# Table of maximum gap near the Fermi level, distance to the site's neighbours and change in volume per atom for point defects in crystals that contain bismuth

The data set covers 9 point defects in crystals that contain bismuth. Their maximum gap near the Fermi level, distance to the site's neighbours and change in volume per atom are computed values, from LDA calculations run in CP2K.

```
crystal    crystal structure                      defect  max. gap near the Fermi level (eV)  mean distance to neighbours (Å)  change in volume (%)
AlBiO3                   R3c  Ga-doped, cell of 40 atoms                                2.61                            1.971                   1.3
BiSbTeSe2                 Cm  Cl-doped, cell of 30 atoms                                0.23                            2.938                   0.4
BiIO                  P4/nmm  Cd-doped, cell of 24 atoms                                1.65                            2.339                   0.2
Ti4Bi2O11               C2/m  Cd-doped, cell of 51 atoms                                2.07                            2.319                   0.1
BiSeI                   Pnma                      25% As                                0.62                            2.777                  −0.1
BiSBr                   Pnma  Se-doped, cell of 24 atoms                                1.14                            2.894                  −0.3
SnBiSbTe4                R3m  Zr-doped, cell of 28 atoms                                0.49                            2.916                  −0.6
GeBi2Te4                 R3m                    6.25% As                                0.23                            3.042                  −2.3
Bi2Te3                  R-3m  Mn-doped, cell of 35 atoms                                0.23                            2.806                  −2.3
```

In most cases, the entries with a larger maximum gap near the Fermi level are those with a smaller distance to the site's neighbours. The trend does not hold for Zr-doped SnBiSbTe4 and Mn-doped Bi2Te3. Although Zr-doped SnBiSbTe4 has the larger maximum gap near the Fermi level of the two (0.49 eV versus 0.23 eV), its distance to the site's neighbours of 2.916 Å is larger than that of Mn-doped Bi2Te3 (2.806 Å). Averaged over the 3 entries that contain oxygen, the maximum gap near the Fermi level is 2.11 eV, compared with 0.49 eV for the rest.